Screening of single layers by in-plane Young's modulus and mean nearest-neighbour distance

We ran MACE-MPA-0 calculations in MACE 0.3.16 for 16 single layers. The table gives the resulting in-plane Young's modulus and mean nearest-neighbour distance for each of them.

```json
[
  {"crystal": "HfTe2", "in-plane Young's modulus (N/m)": 47, "mean nearest-neighbour distance (Å)": 2.906},
  {"crystal": "ZnSnO2", "in-plane Young's modulus (N/m)": 38, "mean nearest-neighbour distance (Å)": 2.075},
  {"crystal": "HfPtTe2SeS", "in-plane Young's modulus (N/m)": 26, "mean nearest-neighbour distance (Å)": 2.604},
  {"crystal": "InBiPBr", "in-plane Young's modulus (N/m)": 23, "mean nearest-neighbour distance (Å)": 2.864},
  {"crystal": "AlN", "in-plane Young's modulus (N/m)": 105, "mean nearest-neighbour distance (Å)": 1.804},
  {"crystal": "Pb2SeS", "in-plane Young's modulus (N/m)": 32, "mean nearest-neighbour distance (Å)": 2.758},
  {"crystal": "HfSnTe2SeS", "in-plane Young's modulus (N/m)": 37, "mean nearest-neighbour distance (Å)": 2.719},
  {"crystal": "MoTe2", "in-plane Young's modulus (N/m)": 82, "mean nearest-neighbour distance (Å)": 2.742},
  {"crystal": "BiSbTeSe2", "in-plane Young's modulus (N/m)": 44, "mean nearest-neighbour distance (Å)": 2.930},
  {"crystal": "CrSe2", "in-plane Young's modulus (N/m)": 20, "mean nearest-neighbour distance (Å)": 2.485},
  {"crystal": "MnBr2", "in-plane Young's modulus (N/m)": 25, "mean nearest-neighbour distance (Å)": 2.719},
  {"crystal": "FeCl2", "in-plane Young's modulus (N/m)": 35, "mean nearest-neighbour distance (Å)": 2.488},
  {"crystal": "Al3GaTeSeS2", "in-plane Young's modulus (N/m)": 50, "mean nearest-neighbour distance (Å)": 2.434},
  {"crystal": "NiBr2", "in-plane Young's modulus (N/m)": 41, "mean nearest-neighbour distance (Å)": 2.561},
  {"crystal": "ZnIn2Se4", "in-plane Young's modulus (N/m)": 65, "mean nearest-neighbour distance (Å)": 2.587},
  {"crystal": "Nb2SeS3", "in-plane Young's modulus (N/m)": 64, "mean nearest-neighbour distance (Å)": 2.509}
]
```

At the top of the range, the mean nearest-neighbour distance of BiSbTeSe2 is largest, at 2.930 Å. At the bottom sits AlN, with 1.804 Å. The in-plane Young's modulus does not follow the mean nearest-neighbour distance in any obvious way here.